Calculated density of states near the Fermi level, volume per atom, density and formation energy across crystals of four elements

We calculated the density of states near the Fermi level, volume per atom, density and formation energy of 10 crystals of four elements. The method was WC, and the program was SIESTA. The results fill the table below.

```
crystal            DOS within 0.2 eV of the Fermi level (states/eV per atom)  volume per atom (Å³)  density (g/cm³)  formation energy (eV/atom)
InCoNi2Sb (P3m1)                                                         0.8                15.338             8.94                        0.05
ZnAu2SnO4 (P-3m1)                                                        0.7                14.072             9.47                       −0.72
Al3FeNi3Ag (P4mm)                                                        0.6                12.230             7.14                       −0.37
LiInSnSb2 (P-4m2)                                                        0.5                32.818             4.90                       −0.01
ZnHg2TeSe2 (Immm)                                                        0.4                22.905             9.09                       −0.24
HfTaWN3 (P3m1)                                                           0.4                10.699            15.14                       −1.18
ZrTaSiN (R3m)                                                            0.4                14.482             9.01                       −1.00
MgHg2Se2S (P3m1)                                                         0.3                21.091             8.08                       −0.69
AlCuAgPd (F-43m)                                                         0.3                14.203             8.91                       −0.33
Al2GaSb2N (P3m1)                                                         0.2                22.630             4.66                        0.00
```

Crystals with a higher formation energy mostly have a larger volume per atom as well. The rule is not strict, though. InCoNi2Sb and ZnHg2TeSe2 go against the trend. The formation energy is 0.05 eV/atom for InCoNi2Sb and −0.24 eV/atom for ZnHg2TeSe2. But the volume per atom is 15.338 Å³ for InCoNi2Sb and 22.905 Å³ for ZnHg2TeSe2, so it is smaller for InCoNi2Sb. Likewise, compare Al3FeNi3Ag with ZrTaSiN. The formation energy is −0.37 eV/atom for Al3FeNi3Ag and −1.00 eV/atom for ZrTaSiN. The volume per atom is 12.230 Å³ for Al3FeNi3Ag and 14.482 Å³ for ZrTaSiN. Here the crystal with the higher formation energy has the volume per atom that is smaller. Split the table in two. The 3 crystals that contain antimony average 0.01 eV/atom in formation energy, the rest −0.65 eV/atom. At the top for formation energy stands InCoNi2Sb, with 0.05 eV/atom. At the bottom stands HfTaWN3, with −1.18 eV/atom.